Phonon-limited resistivity at 300 K and elastic constant C11 for a set of crystals of space group P-6m2

Listed below are 11 crystals of space group P-6m2. For each, the phonon-limited resistivity at 300 K and elastic constant C11 were obtained by calculation with r2SCAN in the unnamed plane-wave code.

| crystal | resistivity from phonons at 300 K (μΩ cm) | C11 (GPa) |
|---|---|---|
| W2MoC3 | 11.40 | 696.29 |
| TiNbAlC | 23.01 | 336.17 |
| NbW2C3 | 25.99 | 620.28 |
| TaNb2CN2 | 20.46 | 582.20 |
| RhRu3 | 8.81 | 577.85 |
| TiAl2Ag | 23.82 | 191.10 |
| W2SiGe | 15.14 | 295.77 |
| ZrMoN2 | 73.82 | 498.46 |
| TaVN2 | 26.84 | 648.25 |
| TiNb2N3 | 58.69 | 577.26 |
| NbW2CN2 | 17.41 | 704.46 |

No systematic dependence of the phonon-limited resistivity at 300 K on the elastic constant C11 can be discerned among the crystals listed. The phonon-limited resistivity at 300 K ranges from 8.81 μΩ cm for RhRu3 to 73.82 μΩ cm for ZrMoN2. A mean phonon-limited resistivity at 300 K of 39.44 μΩ cm is found for the 5 crystals that contain nitrogen, and one of 18.03 μΩ cm for the rest.